# Calculated values of density of states near the Fermi level, maximum shift of a host atom and outward shift of the neighbours for indium vacancies

The density of states near the Fermi level, maximum shift of a host atom and outward shift of the neighbours of 9 indium vacancies are listed in the table below. All values were calculated with r2SCAN in VASP.

```
crystal	crystal structure	defect	DOS within 0.4 eV of the Fermi level (states/eV per atom)	max. shift of a host atom (Å)	mean outward shift of neighbours (Å)
In2TeSe	R-3m	In vacancy, cell of 27 atoms	0.4	0.141	0.0
AlInB2P4	R3m	In vacancy, cell of 31 atoms	0.1	0.740	-0.5
Na3InO2	Pmmm	In vacancy, cell of 23 atoms	0.2	0.444	0.2
InAg3	P-3m1	In vacancy, cell of 35 atoms	0.3	0.101	-0.1
InP	rock salt	In vacancy, cell of 31 atoms	0.5	0.149	0.1
AlIn2SbP2	P-3m1	In vacancy, cell of 23 atoms	0.3	0.434	0.1
AlInSbN	R3m	In vacancy, cell of 27 atoms	0.2	0.543	0.5
GaIn3Sb4	R3m	In vacancy (site 1 of 3), cell of 31 atoms	0.3	0.385	-0.3
La3InN	Pm-3m	In vacancy, cell of 39 atoms	0.6	0.077	0.1
```

The largest outward shift of the neighbours in the table is found for the In vacancy in AlInSbN (0.5 Å), and the smallest outward shift of the neighbours for the In vacancy in AlInB2P4 (−0.5 Å). No clear relation between outward shift of the neighbours and maximum shift of a host atom is apparent in this table.